The following table lists 10 crystals of space group R-3c together with their lattice parameter a and band gap, values that were obtained from PBE+D3 calculations carried out in SIESTA 5.4.2. Unlike the other columns, the mean atomic mass is not calculated but simply follows from the formula of each crystal.

| crystal | a (Å) | band gap (eV) | mean atomic mass (u) |
|---|---|---|---|
| LiNO3 | 4.71 | 2.9 | 13.79 |
| Al2O3 | 4.80 | 5.9 | 20.39 |
| CdCO3 | 5.01 | 2.8 | 34.48 |
| CaCO3 | 5.02 | 5.0 | 20.02 |
| LaAlO3 | 5.39 | 3.8 | 42.78 |
| LiBiO3 | 5.50 | 0.3 | 52.78 |
| LaGaO3 | 5.59 | 3.3 | 51.33 |
| In2O3 | 5.61 | 0.8 | 55.53 |
| GaBiO3 | 5.61 | 2.4 | 65.34 |
| Al2S3 | 6.07 | 2.4 | 30.03 |

As a rough tendency, rather than a strict rule, the lattice parameter a is larger for those crystals whose mean atomic mass is higher. The comparison between LiBiO3 and Al2S3 does not fit this picture. The mean atomic mass of LiBiO3 is 52.78 u, higher than the 30.03 u of Al2S3, but the lattice parameter a of LiBiO3 is smaller, at 5.50 Å compared with 6.07 Å. The largest lattice parameter a in the table is found for Al2S3, namely 6.07 Å, and the smallest for LiNO3, namely 4.71 Å.